Crystals of space group P6_3/m: lattice parameter c and band gap

I ran r2SCAN calculations in GPAW 26.7.0 for 10 crystals of space group P6_3/m, and the table collects the resulting lattice parameter c and band gap.

\begin{tabular}{lrr}
\hline
crystal & c (Å) & band gap (eV) \\
\hline
LaBr3 & 4.515 & 3.615 \\
Ge3As4 & 4.043 & 0.000 \\
BiBr3 & 3.904 & 3.016 \\
Ge3P4 & 3.816 & 0.000 \\
Nb3Te4 & 3.659 & 0.000 \\
Ta3Te4 & 3.629 & 0.000 \\
Sn3N4 & 3.427 & 0.575 \\
V3S4 & 3.249 & 0.000 \\
BBr3 & 3.146 & 0.261 \\
Si3N4 & 2.913 & 5.038 \\
\hline
\end{tabular}

For these crystals, knowing the lattice parameter c does not help much in guessing the band gap.